# Worked example: transverse speed of sound, estimated Vickers hardness and elastic constant C12 of crystals of three elements

For this exercise we take 10 crystals of three elements and tabulate their transverse speed of sound, estimated Vickers hardness and elastic constant C12. Every value was calculated with PET-OMAD-S, using UPET.

| crystal | transverse speed of sound (km/s) | estimated Vickers hardness (GPa) | C12 (GPa) |
|---|---|---|---|
| AlIn6Sb7 (R3m) | 1.97 | 3 | 28 |
| GeSn5N8 (F-43m) | 3.83 | 16 | 130 |
| In6As5P (P3m1) | 2.20 | 4 | 37 |
| GaIn4P5 (I-4m2) | 2.64 | 5 | 32 |
| Si5CN8 (F-43m) | 6.65 | 27 | 186 |
| Al2AsN (P3m1) | 2.90 | 5 | 82 |
| In2PN (P3m1) | 2.51 | 5 | 58 |
| B5As2P3 (R3m) | 5.48 | 18 | 70 |
| Ga3As2P (P3m1) | 2.79 | 6 | 43 |
| In4AsP3 (I-42m) | 2.46 | 5 | 49 |

At one end of the range of elastic constants C12 stands Si5CN8, with 186 GPa. At the other end is AlIn6Sb7, with 28 GPa. Crystals with a higher elastic constant C12 tend, on the whole, to have a higher transverse speed of sound as well.

This does not hold for every pair. Although the elastic constant C12 of In2PN (58 GPa) is higher than that of Ga3As2P (43 GPa), the transverse speed of sound of In2PN is lower: 2.51 km/s against 2.79 km/s. If we group together the 4 crystals that contain nitrogen, their elastic constants C12 average 114 GPa. The other crystals average 43 GPa.